Covered here: 16 crystals of space group P4/mbm, each with its formation energy and mean nearest-neighbour distance as calculated by r2SCAN in GPAW.

```
crystal   formation energy (eV/atom)  mean nearest-neighbour distance (Å)
Al3Ge2                        0.2708                                2.685
FeRe2B2                      -0.1434                                2.083
Li2Sn5                       -0.1526                                3.032
Mo3B2                        -0.3970                                2.192
LuB2C2                       -0.5247                                1.735
LaB2C2                       -0.5663                                1.796
MgSc2Ga2                     -0.5757                                2.709
YB2C2                        -0.5905                                1.752
LuB4                         -0.5988                                1.876
YB4                          -0.6696                                1.903
Hf3Ge2                       -0.7626                                2.703
Ti3Si2                       -0.8033                                2.503
Hf3Si2                       -0.8450                                2.625
Lu2Pd2Pb                     -0.8860                                2.854
KBaI3                        -1.9740                                3.493
Sr2MgWO6                     -2.8140                                2.051
```

- KBaI3 has the largest mean nearest-neighbour distance in the table, at 3.493 Å, and LuB2C2 the smallest, at 1.735 Å.
- Sorted by formation energy, the crystals fall in no recognizable order of mean nearest-neighbour distance.
- For LaB2C2 and MgSc2Ga2, the formation energy hardly differs (-0.5663 eV/atom against -0.5757 eV/atom), while the mean nearest-neighbour distance does (1.796 Å against 2.709 Å).